For 7 crystals that contain indium, the band gaps were calculated with WC using Quantum ESPRESSO. The values are given below. Prior to these calculations, the geometries were relaxed using another method, r2SCAN. The column with the mean atomic mass is derived from the formula, not from the calculated results.

| crystal | structure | mean atomic mass (u) | band gap (eV) |
|---|---|---|---|
| LaYIn2O6 | P4/mmm | 55.35 | 1.627 |
| Al3Ga3In2N8 | Pm | 39.49 | 1.005 |
| ScAlInN3 | P3m1 | 38.13 | 0.967 |
| ScGa2InN4 | P4mm | 44.41 | 0.684 |
| GaInS3 | C2/m | 56.14 | 0.588 |
| YIn3N4 | Pm-3m | 61.17 | 0.000 |
| In2Cu3Ag | Amm2 | 88.02 | 0.000 |

A larger band gap mostly goes together with a lower mean atomic mass in this table. An exception is found for LaYIn2O6 and ScAlInN3: LaYIn2O6 has the larger band gap of the two (1.627 eV against 0.967 eV), yet its mean atomic mass is higher (55.35 u against 38.13 u).